Calculated elastic constant C12, elastic constant C11 and lattice parameter a of crystals with the Heusler structure

For 7 crystals with the Heusler structure, the table gives the elastic constant C12, elastic constant C11 and lattice parameter a, all calculated in the unnamed code at the r2SCAN level.

\begin{tabular}{lrrr}
\hline
crystal & C12 (GPa) & C11 (GPa) & a (Å) \\
\hline
Ac2ZnHg & 35 & 71 & 7.95 \\
Ac2ZnGe & 38 & 73 & 7.80 \\
LuYCu2 & 54 & 132 & 6.83 \\
Al2RhOs & 143 & 416 & 5.97 \\
IrWGe2 & 151 & 384 & 6.16 \\
Ti2TaW & 163 & 201 & 6.42 \\
MnGaNi2 & 185 & 119 & 5.77 \\
\hline
\end{tabular}

The lattice parameter a ranges from 5.77 Å for MnGaNi2 up to 7.95 Å for Ac2ZnHg. There is a general tendency here: the elastic constant C12 is mostly lower where the lattice parameter a is larger. Not every pair fits. The lattice parameter a of Ti2TaW is larger than that of Al2RhOs (6.42 Å against 5.97 Å), and still the elastic constant C12 of Ti2TaW is higher (163 GPa against 143 GPa).